This entry collects Poisson's ratio and bulk modulus for 19 crystals that contain germanium. The values come from MACE-MPA-0 calculations carried out in MACE.

| crystal | Poisson's ratio | bulk modulus (GPa) |
|---|---|---|
| Ni2SiGe (Pmc2_1) | 0.30 | 147.9 |
| Si3Ge4Sn3 (Cm) | 0.31 | 59.8 |
| Ru2SiGe (Pmc2_1) | 0.27 | 194.2 |
| Mg2Ge2As3P (C2) | 0.34 | 59.2 |
| GeSn3O8 (P2/m) | 0.28 | 182.7 |
| Ti2NbSi4Ge2 (C222) | 0.23 | 174.1 |
| Ge3SnTeSe3 (P4/mmm) | 0.28 | 54.9 |
| TiTaGe (I4/mmm) | 0.37 | 153.2 |
| Ge2B12C (Cm) | 0.27 | 130.2 |
| MgZnGe2O6 (Cm) | 0.29 | 112.2 |
| Ge3SnTe4 (C2/m) | 0.25 | 44.8 |
| ZrGeO4 (I-4m2) | 0.35 | 164.0 |
| CdRe3Ge2 (P6/mmm) | 0.34 | 151.2 |
| Co3NiSiGe (Pm) | 0.32 | 207.1 |
| ThGeO4 (I4_1/amd) | 0.34 | 148.8 |
| Ge4TeS3 (Pm-3m) | 0.28 | 65.3 |
| Ti2SiGeO8 (C2) | 0.25 | 17.2 |
| ZrHfGe2O8 (C222) | 0.34 | 167.0 |
| Ga4GeSb2Te (I-42m) | 0.29 | 47.8 |

Within this set, the bulk modulus and the Poisson's ratio vary largely independently of each other. Averaged over the 4 crystals that contain tellurium, the bulk modulus is 53.2 GPa, compared with 137.9 GPa for the others. The bulk modulus is highest for Co3NiSiGe, at 207.1 GPa, and lowest for Ti2SiGeO8, at 17.2 GPa.